The table below lists the minimum direct gaps of 6 crystals that contain zinc, as calculated with PBE+D3 in Quantum ESPRESSO. The geometries were not relaxed in the present calculations. They had been relaxed earlier with r2SCAN. The column for mean atomic mass requires no calculation, since it is determined by the formula.

```
crystal	minimum direct gap (eV)	mean atomic mass (u)
Mg2ZnO3 (P-3m1)	3.29	27.0
ZnS (P3m1)	2.16	48.7
MgZn2O3 (P6_3mc)	1.43	33.8
CdZnS2 (Ima2)	1.40	60.5
ZnSe (P3m1)	1.30	72.2
ZnTe (P3m1)	1.25	96.5
```

A larger minimum direct gap is, for the most part, accompanied by a lower mean atomic mass. The comparison of ZnS with MgZn2O3 runs against this tendency. Although the minimum direct gap of ZnS is larger, at 2.16 eV compared with 1.43 eV, its mean atomic mass of 48.7 u is higher than the 33.8 u of MgZn2O3.

For the series ZnS 2.16 eV, ZnSe 1.30 eV, ZnTe 1.25 eV, which changes one element down a group, the minimum direct gap diminishes at each step without interruption. At the upper end of the range, Mg2ZnO3 reaches a minimum direct gap of 3.29 eV. At the lower end stands ZnTe, with 1.25 eV.